### Computed formation energy, volume per atom and density of crystals of space group C2

Using SevenNet with SevenNet-0, I obtained formation energy, volume per atom and density for 11 crystals of space group C2. These are listed in the table.

```json
[
  {"crystal": "ZrSi3O8", "formation energy (eV/atom)": -2.89, "volume per atom (Å³)": 18.95, "density (g/cm³)": 2.216},
  {"crystal": "TiGe2O6", "formation energy (eV/atom)": -2.13, "volume per atom (Å³)": 16.36, "density (g/cm³)": 3.261},
  {"crystal": "CdSi2PbO7", "formation energy (eV/atom)": -1.97, "volume per atom (Å³)": 13.06, "density (g/cm³)": 5.636},
  {"crystal": "LuBiSb", "formation energy (eV/atom)": -0.53, "volume per atom (Å³)": 28.44, "density (g/cm³)": 9.844},
  {"crystal": "Al8Cu3Rh", "formation energy (eV/atom)": -0.35, "volume per atom (Å³)": 15.05, "density (g/cm³)": 4.684},
  {"crystal": "TiSi2O6", "formation energy (eV/atom)": -2.91, "volume per atom (Å³)": 15.85, "density (g/cm³)": 2.328},
  {"crystal": "Al3BiO6", "formation energy (eV/atom)": -2.51, "volume per atom (Å³)": 14.18, "density (g/cm³)": 4.519},
  {"crystal": "TiSi3O8", "formation energy (eV/atom)": -2.89, "volume per atom (Å³)": 18.14, "density (g/cm³)": 1.984},
  {"crystal": "HfSi3O8", "formation energy (eV/atom)": -2.95, "volume per atom (Å³)": 18.94, "density (g/cm³)": 2.855},
  {"crystal": "Zr2HfSi2PbO12", "formation energy (eV/atom)": -2.61, "volume per atom (Å³)": 21.34, "density (g/cm³)": 3.529},
  {"crystal": "Si2GeO6", "formation energy (eV/atom)": -2.43, "volume per atom (Å³)": 13.70, "density (g/cm³)": 3.027}
]
```

The density and the formation energy tend to rise together: a higher density usually comes with a higher formation energy. This does not hold for HfSi3O8 and TiSi3O8. Although HfSi3O8 has the higher density (2.855 g/cm³ against 1.984 g/cm³), its formation energy of −2.95 eV/atom is lower than that of TiSi3O8, −2.89 eV/atom. Of all the crystals, Al8Cu3Rh has the highest formation energy, at −0.35 eV/atom, and HfSi3O8 has the lowest, at −2.95 eV/atom. I separated the 7 crystals that contain silicon from the rest. Their mean formation energy is −2.66 eV/atom, that of the rest −1.38 eV/atom.